For 11 crystals of space group P2_1 that contain oxygen, the minimum optical phonon frequency, lattice parameter b and lattice parameter a were calculated with PBE, using VASP, and are given below.

<table>
<tr><th>crystal</th><th>min. optical phonon at Γ (cm⁻¹)</th><th>b (Å)</th><th>a (Å)</th></tr>
<tr><td>LuTaO4</td><td>108</td><td>5.1751</td><td>5.1470</td></tr>
<tr><td>SiGeN2O</td><td>156</td><td>5.0266</td><td>5.4096</td></tr>
<tr><td>CsPH2O4</td><td>16</td><td>6.4744</td><td>4.9534</td></tr>
<tr><td>ZrSiN2O</td><td>120</td><td>5.1135</td><td>5.9372</td></tr>
<tr><td>CsAsH2O4</td><td>34</td><td>6.7445</td><td>5.0923</td></tr>
<tr><td>ZrGeO4</td><td>102</td><td>4.8581</td><td>5.0387</td></tr>
<tr><td>HfWO4</td><td>109</td><td>5.0410</td><td>5.0796</td></tr>
<tr><td>HfSiN2O</td><td>110</td><td>5.1203</td><td>5.8863</td></tr>
<tr><td>CsSbH2O4</td><td>33</td><td>7.0236</td><td>5.1624</td></tr>
<tr><td>LuNbO4</td><td>105</td><td>5.1683</td><td>5.1734</td></tr>
<tr><td>TiSiN2O</td><td>149</td><td>5.0690</td><td>5.6230</td></tr>
</table>

- Where the minimum optical phonon frequency was higher, the lattice parameter a was usually larger too.
- One counterexample was HfWO4, whose minimum optical phonon frequency of 109 cm⁻¹ was higher than that of CsSbH2O4, at 33 cm⁻¹. Its lattice parameter a, 5.0796 Å, was nevertheless smaller than the 5.1624 Å found for CsSbH2O4.
- For TiSiN2O 149 cm⁻¹, ZrSiN2O 120 cm⁻¹, HfSiN2O 110 cm⁻¹, where only one element moved down its group, the minimum optical phonon frequency decreased step by step.
- Splitting the table into the 3 crystals that contain hydrogen and the rest gave mean minimum optical phonon frequencies of 28 cm⁻¹ and 120 cm⁻¹.
- The minimum optical phonon frequency ranged from 16 cm⁻¹ for CsPH2O4 to 156 cm⁻¹ for SiGeN2O.